The table below lists the net spin moment per atom and volume per atom I have calculated so far for 8 crystals that contain titanium, using PBEsol in the unnamed code.

| crystal | structure | net moment per atom (μB) | volume per atom (Å³) |
|---|---|---|---|
| TiCrCN | R3m | 0.375 | 8.945 |
| Ti4CrMoN6 | C2/m | 0.181 | 9.237 |
| Hf2Ti2CrN5 | Imm2 | 0.227 | 10.091 |
| Ti3VO8 | Cmmm | 0.083 | 10.163 |
| TiTaO4 | Pnc2 | 0.161 | 10.991 |
| TiMnCo4Sn2 | P4/nmm | 0.875 | 13.220 |
| TiCoF6 | P4/mmm | 0.375 | 14.481 |
| Hf2TiSe6 | Immm | 0.065 | 21.591 |

In this table, the net spin moment per atom and the volume per atom show no clear connection. Among these results, Hf2TiSe6 has the smallest net spin moment per atom (0.065 μB) and TiMnCo4Sn2 the largest net spin moment per atom (0.875 μB). Some of these crystals exist only on paper, and calculations of this kind cannot show whether each of them can be made.